Calculated values of formation energy, Drude plasma energy and product of resistivity and mean free path are reported here for 10 crystals that contain rhodium. They were obtained with VASP at the PBE level.

| crystal | formation energy (eV/atom) | Drude plasma energy (eV) | resistivity × mean free path (×10⁻¹⁶ Ω m²) |
|---|---|---|---|
| TiAl2Rh (P4/mmm) | -0.633 | 4.65 | 10.3 |
| LiIn2Rh (Heusler) | -0.412 | 6.82 | 9.6 |
| Al3Rh2Ru (P-3m1) | -0.986 | 5.20 | 15.5 |
| TiAlCoRh (P4mm) | -0.735 | 3.23 | 14.7 |
| Al3Ni2Rh (P4/mmm) | -0.791 | 5.71 | 10.1 |
| Rh3Ru (Imm2) | 0.037 | 6.75 | 4.8 |
| Al3RhIr2 (P4/mmm) | -0.991 | 4.28 | 21.8 |
| AlNiRh (P3m1) | -0.370 | 5.23 | 9.2 |
| Cd2AgRh (Heusler) | -0.066 | 6.33 | 9.8 |
| Co3Rh (Cu3Au type) | 0.053 | 6.53 | 5.4 |

In most cases, a crystal whose product of resistivity and mean free path is larger has a formation energy that is lower. TiAl2Rh and Al3Ni2Rh provide a counterexample. The product of resistivity and mean free path of TiAl2Rh is larger (10.3 ×10⁻¹⁶ Ω m² against 10.1 ×10⁻¹⁶ Ω m²), but the formation energy of TiAl2Rh is higher (-0.633 eV/atom against -0.791 eV/atom). Co3Rh shows the highest formation energy of all entries, 0.053 eV/atom. At the other end of the range lies Al3RhIr2, with -0.991 eV/atom. Averaged over the 6 crystals that contain aluminium, the formation energy is -0.751 eV/atom. For the other crystals the average is -0.097 eV/atom.